# Overview of band gap, ionisation energy and electron affinity in films with (110) faces

The following 9 films with (110) faces were calculated with PBE+D3(BJ) in SIESTA. The table gives their band gap, ionisation energy and electron affinity. Geometries come from a prior relaxation with PBEsol.

```
crystal         crystal structure                     film  band gap (eV)  ionisation energy (eV)  electron affinity (eV)
MgCdSe2(110)                I-42d                    8.5 Å            2.3                     6.1                   3.818
In2AsP(110)                 I-42d                    4.2 Å            1.7                     5.2                   3.427
In5Sb3P2(110)                   –   12 Å, P at the surface            0.4                     4.6                   4.241
In5Sb3As2(110)                  –  12 Å, As at the surface            0.6                     4.5                   3.998
InSb(110)                       –  12 Å, Sb at the surface            0.7                     4.4                   3.697
GaAlN2(110)                P4/mmm                    8.3 Å            1.0                     4.3                   3.304
In5Bi2Sb3(110)                  –  12 Å, Bi at the surface            0.6                     4.0                   3.381
C(110)                    diamond          5.0 Å, H-capped            3.2                     3.6                   0.472
KNaSe(110)           half-Heusler                    5.2 Å            2.4                     3.3                   0.968
```

As a rule, the band gap falls as the electron affinity rises, although individual crystals deviate. The tendency does not hold for MgCdSe2(110) and In5Bi2Sb3(110). Although MgCdSe2(110) has a larger electron affinity (3.818 eV against 3.381 eV), its band gap is larger (2.3 eV against 0.6 eV). Across the table, C(110) is at the top end of the band gap range with 3.2 eV, and In5Sb3P2(110) is at the bottom end with 0.4 eV.